Volume per atom and density of crystals that contain niobium

Listed below are 14 crystals that contain niobium together with their volume per atom and density, as obtained from calculations with rVV10 in VASP. The mean atomic mass in the table is not a calculated result but follows directly from the chemical formula.

\begin{tabular}{lrrrr}
\hline
crystal & structure & volume per atom (Å³) & mean atomic mass (u) & density (g/cm³) \\
\hline
TaNb2CN2 & P-6m2 & 11.41 & 68 & 9.867 \\
ZrNb2WN4 & P3m1 & 11.31 & 65 & 9.483 \\
ZrNbPb2O6 & P4mm & 14.63 & 69 & 7.883 \\
NbTe & P-3m1 & 23.70 & 110 & 7.724 \\
NbReTeSe3 & P3m1 & 23.54 & 107 & 7.566 \\
NbPt3Se4S4 & P2/m & 21.23 & 94 & 7.317 \\
NbMoTe4 & P-6m2 & 27.39 & 117 & 7.064 \\
NbWTe2S2 & P3m1 & 23.36 & 99 & 7.063 \\
Nb2WMoSe6S2 & Pm & 21.52 & 84 & 6.454 \\
NbO2 & Pa-3 & 11.38 & 42 & 6.074 \\
Nb2O5 & C2/m & 14.40 & 38 & 4.380 \\
NbS2 & R3m & 19.99 & 52 & 4.349 \\
Ti2NbSe2S4 & P3m1 & 20.64 & 53 & 4.245 \\
NbSn3S8 & P-3m1 & 23.16 & 59 & 4.216 \\
\hline
\end{tabular}

Of all crystals listed, NbMoTe4 shows the largest volume per atom (27.39 Å³). At the other end of the range stands ZrNb2WN4, with 11.31 Å³. The mean atomic mass and the volume per atom show a broad tendency to go together. Crystals with a higher mean atomic mass mostly also have a larger volume per atom. The trend does not hold for all pairs. The mean atomic mass of TaNb2CN2 is higher than that of NbS2 (68 u against 52 u), but its volume per atom is smaller (11.41 Å³ against 19.99 Å³). ZrNb2WN4 and Nb2O5 also depart from the tendency. The mean atomic mass of ZrNb2WN4 is higher (65 u compared with 38 u), but its volume per atom is smaller, at 11.31 Å³ against 14.40 Å³ for Nb2O5. For the rest of the table the mean volume per atom is 16.97 Å³, whereas for the 4 crystals that contain tellurium it is 24.50 Å³.